How crystals that contain germanium compare in band gaps

For 11 crystals that contain germanium, we calculated the band gaps. The calculations used LDA and were carried out in Quantum ESPRESSO 7.5. The atomic positions and cells come from an earlier relaxation with HSE06. The mean atomic mass needs no simulation. Each formula determines it. A known trait of LDA is that its band gaps are usually smaller than measured ones.

| crystal | structure | mean atomic mass (u) | band gap (eV) |
|---|---|---|---|
| Sc2Ge2O7 | C2/m | 31.56 | 4.4 |
| HfGeO4 | I4_1/amd | 52.52 | 4.3 |
| SiGeO4 | P2_1 | 27.45 | 4.2 |
| Mg2SiGeO6 | C2/m | 24.53 | 3.8 |
| MgGeO3 | Cmcm | 28.99 | 3.0 |
| ZnGeO3 | R-3 | 37.20 | 2.5 |
| ZnCu2GeS4 | I-42m | 49.17 | 0.4 |
| MgAg2GeSe2S2 | Fmm2 | 66.84 | 0.2 |
| MgGeSbAs | I2_12_12_1 | 73.40 | 0.2 |
| Ag2HgGeSe2S2 | Fmm2 | 88.88 | 0.0 |
| SrGe2PbO6 | Fm-3m | 53.61 | 0.0 |

As a rule, the band gap is smaller where the mean atomic mass is higher. The tendency does not hold for Sc2Ge2O7 and Mg2SiGeO6. Of the two, Sc2Ge2O7 has the higher mean atomic mass, at 31.56 u compared with 24.53 u. But its band gap of 4.4 eV is larger than the 3.8 eV of Mg2SiGeO6. Split the table in two. The 7 crystals that contain oxygen average 3.2 eV in band gap, and the remaining ones average 0.2 eV.